# Computed values of ionisation energy, minimum direct gap and electron affinity across films with (100) faces

The table below lists the ionisation energy, minimum direct gap and electron affinity of 11 films with (100) faces, calculated with MS2 in VASP. All calculations were performed on structures that had been relaxed beforehand with r2SCAN.

```
crystal         crystal structure    film  ionisation energy (eV)  minimum direct gap (eV)  electron affinity (eV)
Al2O3(100)                   C2/m  11.6 Å                     7.0                     5.02                   2.175
BiPO4(100)                   Cmcm  10.5 Å                     7.5                     3.54                   4.067
PbO2(100)                  rutile  12.5 Å                     7.7                     0.40                   7.421
MgSb2O6(100)             P4_2/mnm   9.5 Å                     8.4                     2.17                   6.266
Zn2CdSeS2(100)              I-4m2   9.9 Å                     5.9                     2.05                   3.867
YSc4N5(100)                  I4/m  14.4 Å                     3.5                     0.93                   2.977
CaSO4(100)                   Cmcm  10.5 Å                     7.6                     6.21                   1.512
ZrO2(100)                P4_2/mnm   9.7 Å                     7.6                     4.25                   3.401
HfSi4C5(100)                  I-4  10.6 Å                     5.1                     0.33                   4.890
SiO2(100)                P4_12_12   5.0 Å                     8.7                     6.33                   2.448
HfSnO4(100)                  Cmmm  16.9 Å                     7.5                     1.78                   5.813
```

Crystals with a larger electron affinity tend to have a smaller minimum direct gap, although the relation is not strict. The tendency does not hold for BiPO4(100) and YSc4N5(100): with 4.067 eV the electron affinity of BiPO4(100) is larger than the 2.977 eV of YSc4N5(100), while the minimum direct gap of BiPO4(100), 3.54 eV, is larger than that of YSc4N5(100), 0.93 eV.

The 8 crystals that contain oxygen have a mean minimum direct gap of 3.71 eV, compared with 1.10 eV for the remaining ones. At the two ends of the range in minimum direct gap are HfSi4C5(100), with 0.33 eV, and SiO2(100), with 6.33 eV.